### Films with (001) faces, calculated surface energy and density of states near the Fermi level

Listed below are 10 films with (001) faces with their surface energy and density of states near the Fermi level, as computed with r2SCAN in VASP.

```
crystal        crystal structure    film  surface energy (J/m²)  DOS within 0.2 eV of the Fermi level (states/eV per atom)
WMo(001)                    Imma   8.9 Å                    3.3                                                      0.781
Ti4VN5(001)                 Immm  14.8 Å                    2.9                                                      0.462
HfMo2Si6(001)               C222  19.5 Å                    2.1                                                      0.332
Hf2TiC3(001)              I4/mmm  13.5 Å                    1.7                                                      0.129
Ag2Pt3(001)                 C2/m   9.0 Å                    1.3                                                      0.745
CuAsS(001)                  Pnma   5.4 Å                    0.9                                                      0.296
Ni3Sn4(001)                 C2/m   5.0 Å                    0.9                                                      0.657
Sr2AlO4(001)              I4/mmm  12.4 Å                    0.7                                                      1.063
MgZn2(001)                  C2/c   9.6 Å                    0.5                                                      0.267
YSe(001)               rock salt  14.2 Å                    0.5                                                      0.395
```

In this table the surface energy and the density of states near the Fermi level show no clear relation.